### Crystals of space group P2_1/c: Debye temperature, mean nearest-neighbour distance and lattice parameter b

We ran PET-OMAD-S calculations in UPET 0.3.1 on 6 crystals of space group P2_1/c, and what you see in the table are the resulting Debye temperature, mean nearest-neighbour distance and lattice parameter b.

```
crystal    elastic Debye temperature (K)  mean nearest-neighbour distance (Å)  b (Å)
LiScTe4                              189                               2.8211   6.99
TaInSe2S2                            291                               2.4823   6.36
ZrO2                                 551                               2.0814   5.21
ZrSnO4                               550                               2.0684   5.13
HfO2                                 457                               2.0639   5.16
TiO2                                 726                               1.9102   4.85
```

A crystal with a higher Debye temperature here usually has a smaller lattice parameter b, though it isn't a strict rule. Against the trend, ZrO2 has a higher Debye temperature than ZrSnO4, 551 K against 550 K, and a lattice parameter b that is larger, 5.21 Å against 5.13 Å. The Debye temperature spans from 189 K for LiScTe4 up to 726 K for TiO2.